# Crystals that contain niobium, transverse speed of sound and shear modulus

This entry lists 8 crystals that contain niobium together with their transverse speed of sound and shear modulus, which I obtained from PET-OMAD-S calculations in UPET 0.3.1. The mean atomic mass is determined by the formula and is not a computed result.

```
crystal             transverse speed of sound (km/s)  shear modulus (GPa)  mean atomic mass (u)
TaNbB2 (Amm2)                                   4.09                  183                  73.9
Ta5Nb3C8 (R3m)                                  3.48                  147                  80.0
Ti3NbSi8 (Pmm2)                                 4.59                   96                  38.4
HfNb3CN3 (Pm-3m)                                4.01                  157                  63.9
HfNb2Si3 (Cmmm)                                 2.65                   55                  74.8
Nb2AsP (Pmm2)                                   3.37                   84                  72.9
Ti2Nb2Si3Ge (Pmm2)                              3.17                   59                  54.8
TaNbN2 (Pm)                                     4.07                  195                  75.5
```

The transverse speed of sound ranges from 2.65 km/s for HfNb2Si3 to 4.59 km/s for Ti3NbSi8. Where the transverse speed of sound is higher, the shear modulus tends to be higher too, with some exceptions. An exception I find is Ti3NbSi8, whose transverse speed of sound (4.59 km/s) is higher than that of HfNb3CN3 (4.01 km/s) while its shear modulus (96 GPa) is lower than that of HfNb3CN3 (157 GPa).